### Data set of maximum gap near the Fermi level and maximum atomic spin moment for point defects in crystals that contain oxygen

Here you will find calculated values of the maximum gap near the Fermi level and maximum atomic spin moment for 7 point defects in crystals that contain oxygen. The calculations were done with r2SCAN in VASP 6.6.1. Structural relaxation was done beforehand with PBEsol, and the values here were calculated on those structures.

| crystal | crystal structure | defect | max. gap near the Fermi level (eV) | max. spin moment of an atom (μB) |
|---|---|---|---|---|
| Al2O3 | R-3c | P-doped, cell of 40 atoms | 2.9 | 0.362 |
| Sr2NiMoO6 | I4/m | In-doped, cell of 40 atoms | 1.5 | 1.632 |
| Si3GeO8 | P2/m | 6.25% P | 1.3 | 0.362 |
| SiGeO4 | Cmmm | Ge vacancy, cell of 23 atoms | 3.3 | 0.568 |
| LuAgO2 | R-3m | Pb-doped, cell of 28 atoms | 1.8 | 0.219 |
| SiO2 | P4_32_12 | 25% B | 6.0 | 0.231 |
| SiGe2SnO8 | Cmmm | Ge vacancy, cell of 23 atoms | 2.4 | 0.522 |

The maximum gap near the Fermi level does not follow the maximum atomic spin moment in any clear way here. The largest maximum gap near the Fermi level in the table belongs to SiO2 with 25% B, at 6.0 eV. The smallest belongs to Si3GeO8 with 6.25% P, at 1.3 eV.